Mean nearest-neighbour distance and formation energy of crystals that contain oxygen

For 11 crystals that contain oxygen, the mean nearest-neighbour distance and formation energy were calculated with r2SCAN, using VASP 6.6.1. The results are gathered in the table below.

```
crystal             mean nearest-neighbour distance (Å)  formation energy (eV/atom)
CaTiO3 (Pnma)                                      2.04                     -3.4883
HfSi2SnO8 (Fmm2)                                   1.71                     -2.7076
BaAl2SnO6 (R32)                                    1.99                     -2.6125
LiGaSiO4 (C2/m)                                    1.73                     -2.5118
Sr2FePbO6 (I4/m)                                   2.08                     -2.0684
LaTiTeO2 (P4/mmm)                                  2.38                     -2.0609
BaSn2PbO6 (Pmm2)                                   2.18                     -2.0471
Ca4BiAsO (Cmcm)                                    2.66                     -1.8304
Ba6GaBiO2 (P4/mmm)                                 2.94                     -1.5522
RbCuO (I4/mmm)                                     2.17                     -1.0821
NaO (P6_3/mmc)                                     2.30                     -0.5108
```

There is a tendency in the table for the mean nearest-neighbour distance to be larger where the formation energy is higher. We should not read too much into this tendency. For RbCuO the formation energy is -1.0821 eV/atom and for LaTiTeO2 it is -2.0609 eV/atom, so RbCuO has the higher formation energy. Its mean nearest-neighbour distance, however, is smaller, at 2.17 Å against 2.38 Å.